The values in this table were calculated, not taken from elsewhere: distance to the site's neighbours and change in volume per atom for 17 point defects in crystals that contain palladium, from r2SCAN runs in the unnamed code.

| crystal | crystal structure | defect | mean distance to neighbours (Å) | change in volume (%) |
|---|---|---|---|---|
| Ga3Pd7 | C2/m | 14.3% In | 2.885 | 3.9 |
| LiMnPd2 | Heusler | Sn-doped, cell of 32 atoms | 2.704 | 2.3 |
| Pd2Si | Pnma | Cd-doped, cell of 24 atoms | 2.611 | 2.2 |
| Pd2PtIrSi4 | Pm | 12.5% Cd | 2.762 | 1.8 |
| NiPdSiGe | P2_1 | Pt-doped, cell of 32 atoms | 2.625 | 1.8 |
| Cs2PdC2 | P-3m1 | B-doped, cell of 30 atoms | 1.408 | 1.4 |
| Mg4Pd3 | R-3 | Ag-doped, cell of 28 atoms | 2.988 | 1.0 |
| AlPd | P2_13 | Au-doped, cell of 32 atoms | 2.818 | 0.6 |
| V3Pd | Pm-3n | 4.17% Mo | 2.799 | 0.6 |
| CaPd5 | P6/mmm | Ag-doped, cell of 36 atoms | 2.710 | 0.5 |
| Pd | fcc | 3.7% Ta | 2.731 | 0.2 |
| TaPd3 | I4/mmm | Pt-doped, cell of 36 atoms | 2.783 | 0.1 |
| Pd9Sn2Bi | P4/mmm | 25% Cd | 2.843 | −0.3 |
| Zr2InPd2Sb | I-42d | Cu-doped, cell of 24 atoms | 2.718 | −0.8 |
| InPd3 | I4/mmm | Ni-doped, cell of 32 atoms | 2.784 | −0.8 |
| SrPdAs | P6_3/mmc | Co-doped, cell of 24 atoms | 2.322 | −0.9 |
| LaInPd2 | P6_3/mmc | Lu-doped, cell of 32 atoms | 3.022 | −1.6 |

Across these crystals, knowing the change in volume per atom told little about the distance to the site's neighbours. Lu-doped LaInPd2 had the largest distance to the site's neighbours in the table (3.022 Å), and B-doped Cs2PdC2 had the smallest distance to the site's neighbours (1.408 Å).